For 10 crystals of space group Cm that contain germanium, the volume per atom and density were calculated with SevenNet-0 in SevenNet. The results are given below. The column for mean atomic mass is derived from the formula of each crystal and involves no calculation.

```
crystal       mean atomic mass (u)  volume per atom (Å³)  density (g/cm³)
WSiGe                         94.9                  14.6             10.8
Ge2Bi2Te5                    133.5                  33.7              6.6
Cd2CuGeO4                     53.1                  14.3              6.2
ZnGa2Cd2GeO8                  45.0                  12.2              6.1
GeSn3O8                       46.4                  13.4              5.8
Ge2TeS                        76.2                  26.1              4.8
Si2GeSn                       61.9                  24.4              4.2
Si3Ge5                        55.9                  22.4              4.1
Si6Ge5C                       45.3                  19.5              3.9
SiGe                          50.4                  21.9              3.8
```

The volume per atom ranges from 12.2 Å³ for ZnGa2Cd2GeO8 to 33.7 Å³ for Ge2Bi2Te5. Crystals with a larger volume per atom tend to have a higher mean atomic mass as well, though not without exception. The tendency does not hold for Si3Ge5 and WSiGe. Although Si3Ge5 has a larger volume per atom (22.4 Å³ against 14.6 Å³), its mean atomic mass is lower (55.9 u against 94.9 u). A mean volume per atom of 13.3 Å³ is found for the 3 crystals that contain oxygen. The other crystals average 23.2 Å³.